**Crystals of space group Pmm2: calculated degree of spin polarisation near the Fermi level, Fermi velocity and maximum atomic spin moment**

Using FLEUR MaX-R8.1 at the PBEsol level, the degree of spin polarisation near the Fermi level, Fermi velocity and maximum atomic spin moment were computed for 9 crystals of space group Pmm2, and the table below reports them. Structural relaxation was carried out earlier with PBE, and the relaxed structures served as input for these calculations.

| crystal | degree of spin polarisation (%) | mean Fermi velocity (×10⁵ m/s) | max. spin moment of an atom (μB) |
|---|---|---|---|
| RuWCN | 2.0 | 3.2 | 0.251 |
| FeCuRe2 | 5.0 | 3.6 | 1.624 |
| Co3Ir | 15.2 | 2.7 | 1.806 |
| CoNiSi2 | 24.4 | 3.6 | 0.284 |
| Co2NiRh | 40.0 | 2.7 | 1.884 |
| MnCoPdPt | 43.8 | 2.9 | 3.575 |
| CoNiSn2 | 51.4 | 3.0 | 0.482 |
| MnCoNiPd | 52.2 | 2.9 | 3.392 |
| MnCoCuPd | 60.2 | 2.9 | 3.497 |

Across the table, crystals with a higher degree of spin polarisation near the Fermi level mostly have a larger maximum atomic spin moment as well, although the link is not strict. One exception is CoNiSi2 compared with FeCuRe2. Although the degree of spin polarisation near the Fermi level of CoNiSi2 is higher, at 24.4 % against 5.0 %, its maximum atomic spin moment of 0.284 μB is smaller than the 1.624 μB of FeCuRe2. The tendency is broken by CoNiSn2 and Co3Ir as well, since CoNiSn2 has the higher degree of spin polarisation near the Fermi level (51.4 % against 15.2 %) while its maximum atomic spin moment, 0.482 μB, is smaller than the 1.806 μB of Co3Ir. A similar degree of spin polarisation near the Fermi level, 51.4 % for CoNiSn2 and 52.2 % for MnCoNiPd, does not lead to a similar maximum atomic spin moment here: the values are 0.482 μB and 3.392 μB. The 3 crystals that contain palladium have a mean degree of spin polarisation near the Fermi level of 52.1 %, while the remaining crystals average 23.0 %. The highest degree of spin polarisation near the Fermi level in this set belongs to MnCoCuPd (60.2 %), and the lowest degree of spin polarisation near the Fermi level belongs to RuWCN (2.0 %). The calculations say nothing about whether each of these crystals can be made, and a number of them exist only on paper.